### Calculated formation energy and mean nearest-neighbour distance of crystals of space group R3 that contain oxygen

This table gives calculated formation energy and mean nearest-neighbour distance for 11 crystals of space group R3 that contain oxygen. The calculations used PBEsol and were run in VASP 6.6.1. No calculation was needed for the mean atomic mass. It is fixed by each formula.

```
crystal      formation energy (eV/atom)  mean atomic mass (u)  mean nearest-neighbour distance (Å)
Ni3SO6                            -0.79                 30.41                                 1.79
NaSn2BiO6                         -1.64                 56.54                                 2.12
Hf2ZnHgO6                         -2.46                 71.89                                 2.05
HfTiCd2O6                         -2.46                 54.72                                 2.02
Li2NbPO6                          -2.38                 23.38                                 1.81
NaLiBi2O6                         -1.23                 54.39                                 2.11
In3AsO6                           -1.45                 51.54                                 2.14
ScAlIn2O6                         -2.47                 39.76                                 1.99
ScMn2BiO6                         -2.05                 45.98                                 2.02
Lu3Al4InO12                       -3.11                 46.98                                 1.94
LaAlFe2O6                         -2.26                 37.36                                 1.97
```

By mean nearest-neighbour distance, In3AsO6 comes out on top with 2.14 Å and Ni3SO6 at the bottom with 1.79 Å. The mean nearest-neighbour distance mostly goes up with the mean atomic mass. Compare Hf2ZnHgO6 and In3AsO6. The mean atomic mass is 71.89 u for Hf2ZnHgO6 and 51.54 u for In3AsO6, so Hf2ZnHgO6 has the higher mean atomic mass. Still, its mean nearest-neighbour distance of 2.05 Å is smaller than the 2.14 Å of In3AsO6.